Listed here are 14 crystals that contain gold together with their maximum atomic spin moments. The values come from PBE calculations run in GPAW. Structural relaxation was done beforehand, with PBEsol. The column for mean atomic mass needs no calculation, since the formula determines it.

```json
[
  {"crystal": "BaMnAu2", "structure": "P4/mmm", "max. spin moment of an atom (μB)": 3.9, "mean atomic mass (u)": 146.6},
  {"crystal": "MnFeAu2", "structure": "Pmmm", "max. spin moment of an atom (μB)": 3.6, "mean atomic mass (u)": 126.2},
  {"crystal": "MnInNiAu", "structure": "P-43m", "max. spin moment of an atom (μB)": 3.5, "mean atomic mass (u)": 106.4},
  {"crystal": "Mn2ZnAu", "structure": "P4/mmm", "max. spin moment of an atom (μB)": 3.3, "mean atomic mass (u)": 93.1},
  {"crystal": "MnAlFeAu", "structure": "F-43m", "max. spin moment of an atom (μB)": 3.0, "mean atomic mass (u)": 83.7},
  {"crystal": "Zn2CrAu", "structure": "P4/mmm", "max. spin moment of an atom (μB)": 2.9, "mean atomic mass (u)": 94.9},
  {"crystal": "Fe2Ni3Au3", "structure": "Pmmm", "max. spin moment of an atom (μB)": 2.9, "mean atomic mass (u)": 109.8},
  {"crystal": "FeCoAu", "structure": "Pmm2", "max. spin moment of an atom (μB)": 2.8, "mean atomic mass (u)": 103.9},
  {"crystal": "MnZn2Au", "structure": "P4/mmm", "max. spin moment of an atom (μB)": 2.7, "mean atomic mass (u)": 95.7},
  {"crystal": "Fe6AuSn4", "structure": "R-3m", "max. spin moment of an atom (μB)": 2.1, "mean atomic mass (u)": 91.5},
  {"crystal": "CoCuAu4Sn2", "structure": "I4mm", "max. spin moment of an atom (μB)": 1.3, "mean atomic mass (u)": 143.5},
  {"crystal": "Al2Co3Au3", "structure": "Fmmm", "max. spin moment of an atom (μB)": 1.2, "mean atomic mass (u)": 102.7},
  {"crystal": "CoAuAs", "structure": "P-62m", "max. spin moment of an atom (μB)": 1.0, "mean atomic mass (u)": 110.3},
  {"crystal": "Ni2AgAu", "structure": "Pmm2", "max. spin moment of an atom (μB)": 0.4, "mean atomic mass (u)": 105.6}
]
```

Across these entries, the mean atomic mass and the maximum atomic spin moment vary without an evident pattern between them. Among these crystals, BaMnAu2 has the largest maximum atomic spin moment (3.9 μB) and Ni2AgAu the smallest (0.4 μB). For MnInNiAu and Ni2AgAu, the mean atomic mass is almost the same (106.4 u against 105.6 u), whereas the maximum atomic spin moment differs clearly (3.5 μB against 0.4 μB). On average, the maximum atomic spin moment is 3.3 μB for the 6 crystals that contain manganese, and 1.8 μB for the rest. Some of these crystals exist only on paper, and calculations of this kind do not show which of them can be made.